## Calculated density, minimum direct gap and volume per atom of crystals of space group Cmmm

Below are density, minimum direct gap and volume per atom of 8 crystals of space group Cmmm, calculated with rSCAN using VASP 6.6.1.

| crystal | density (g/cm³) | minimum direct gap (eV) | volume per atom (Å³) |
|---|---|---|---|
| VInO4 | 5.664 | 0.900 | 11.2 |
| ScAlGa2N4 | 5.778 | 1.031 | 9.6 |
| TiGeO4 | 5.142 | 1.641 | 9.9 |
| LiTa2AgO6 | 8.058 | 1.939 | 11.8 |
| KLiTa2O6 | 6.774 | 2.845 | 12.4 |
| HfSnO4 | 8.180 | 3.036 | 12.2 |
| NaLiTa2O6 | 6.985 | 3.296 | 11.6 |
| Si3GeO8 | 4.832 | 4.746 | 8.2 |

Volume per atom ranges from 8.2 Å³ for Si3GeO8 up to 12.4 Å³ for KLiTa2O6. On the whole, density follows volume per atom: where the volume per atom is larger, the density tends to be higher. KLiTa2O6 and LiTa2AgO6 go against this: KLiTa2O6 has the larger volume per atom of the two (12.4 Å³ against 11.8 Å³), yet its density is lower, 6.774 g/cm³ against 8.058 g/cm³. The mean atomic mass, in u, divided by the volume per atom, in Å³, gives the density once multiplied by 1.6605 to reach g/cm³. For the 3 entries that contain tantalum, the mean volume per atom comes to 11.9 Å³, while the rest come to 10.2 Å³.